Calculated substitution energy and distance to the site's neighbours of point defects in crystals that contain selenium

We calculated the substitution energy and distance to the site's neighbours of 10 point defects in crystals that contain selenium with MACE-MPA-0. The runs were done in MACE 0.3.16. The table shows the results.

| crystal | crystal structure | defect | substitution energy (eV) | mean distance to neighbours (Å) |
|---|---|---|---|---|
| Pb5Te3Se2 | R-3m | Li-doped, cell of 30 atoms | -0.492 | 3.0594 |
| Pd2Te2SeS | Pm | Cl-doped, cell of 24 atoms | -0.264 | 2.6626 |
| KNaLi2Se2 | P4mm | Br-doped, cell of 24 atoms | -0.043 | 2.7577 |
| CdSe | zinc blende | Hg-doped, cell of 32 atoms | 0.851 | 2.7242 |
| Zn5HgSeS5 | P3m1 | Te-doped, cell of 48 atoms | 0.981 | 2.5846 |
| RbAu3Se2 | P-3m1 | Sb-doped, cell of 36 atoms | 0.995 | 2.6390 |
| WMoSe4 | – | P-doped, sheet, cell of 36 atoms | 1.078 | 2.4411 |
| Zn2Cd2Te3Se | R3m | P-doped, cell of 32 atoms | 1.220 | 2.5255 |
| MgHgSe2 | P6_3mc | Sb-doped, cell of 32 atoms | 2.195 | 2.7505 |
| TaWSe4 | – | Fe-doped, sheet, cell of 36 atoms | 2.228 | 2.4207 |

The distance to the site's neighbours is largest for Li-doped Pb5Te3Se2 (3.0594 Å) and smallest for Fe-doped TaWSe4 (2.4207 Å). Crystals with a larger distance to the site's neighbours mostly have a lower substitution energy. One exception is Sb-doped MgHgSe2. It has a larger distance to the site's neighbours than Te-doped Zn5HgSeS5 (2.7505 Å against 2.5846 Å), but a higher substitution energy (2.195 eV against 0.981 eV). Compare Br-doped KNaLi2Se2 (distance to the site's neighbours 2.7577 Å) with Sb-doped MgHgSe2 (distance to the site's neighbours 2.7505 Å). The distance to the site's neighbours is nearly the same. The substitution energy is not: -0.043 eV against 2.195 eV.

Defect energies here are for neutral defects. Atoms come from or go to the pure elements.